Table of densities for crystals that contain tantalum

We calculate the densities of 9 crystals that contain tantalum with PBEsol in VASP, and the table below gives the results. We add the mean atomic mass from the formula. It is not a result of the calculations.

| crystal | structure | mean atomic mass (u) | density (g/cm³) |
|---|---|---|---|
| HfTaIr6 | Fm-3m | 189.09 | 21.1 |
| Ta6Co7 | R-3m | 115.25 | 14.5 |
| ZrHf2TaN4 | R-3m | 85.65 | 12.7 |
| Ta3NbCr8 | P3m1 | 87.64 | 10.8 |
| TiTaNb2Ni8 | R3m | 73.68 | 9.9 |
| TiTaV2Ge2 | P4mm | 79.33 | 8.9 |
| Ta3VO10 | P-4 | 53.84 | 6.6 |
| KLiTa2Se6 | R3 | 88.18 | 6.2 |
| TaVO5 | Pm | 44.56 | 6.0 |

The mean atomic mass tends to rise with the density: where the density is higher, the mean atomic mass is mostly higher too. The tendency does not hold for TiTaNb2Ni8 and KLiTa2Se6. Although TiTaNb2Ni8 has the higher density of the two, 9.9 g/cm³ against 6.2 g/cm³, its mean atomic mass of 73.68 u is lower than the 88.18 u of KLiTa2Se6. The volume per atom of KLiTa2Se6 is 23.557 Å³, while that of TiTaNb2Ni8 is 12.393 Å³. This difference outweighs the heavier atoms of KLiTa2Se6 and makes it the less dense crystal. The density ranges from 6.0 g/cm³ for TaVO5 to 21.1 g/cm³ for HfTaIr6. Among the crystals that contain vanadium, 3 in all, the mean density is 7.2 g/cm³. For the rest it is 12.5 g/cm³.